Bismuth-doped crystals, distance to the site's neighbours and maximum gap near the Fermi level

This entry lists 6 bismuth-doped crystals together with their distance to the site's neighbours and maximum gap near the Fermi level, which I obtained from HISS calculations in the unnamed code.

```
crystal,crystal structure,defect,mean distance to neighbours (Å),max. gap near the Fermi level (eV)
Mg2SiO4,P-3m1,"Bi-doped, cell of 42 atoms",2.065,3.00
CaSiO3,cubic perovskite,"Bi-doped, cell of 40 atoms",2.028,3.44
La2MgGeO6,R-3,"Bi-doped, cell of 70 atoms",2.125,3.16
CuAgHgSiSe4,I-4,"Bi-doped, cell of 32 atoms",2.832,0.54
Y2Si2O7,P2_1/m,"Bi-doped, cell of 44 atoms",2.050,3.59
MgPSe3,–,"Bi-doped, sheet, cell of 40 atoms",2.572,1.50
```

As a rule, a larger maximum gap near the Fermi level goes with a smaller distance to the site's neighbours in this table. Bi-doped La2MgGeO6 does not fit this: its maximum gap near the Fermi level is larger than that of Bi-doped Mg2SiO4 (3.16 eV against 3.00 eV), yet its distance to the site's neighbours is larger (2.125 Å against 2.065 Å). The maximum gap near the Fermi level ranges from 0.54 eV for Bi-doped CuAgHgSiSe4 to 3.59 eV for Bi-doped Y2Si2O7.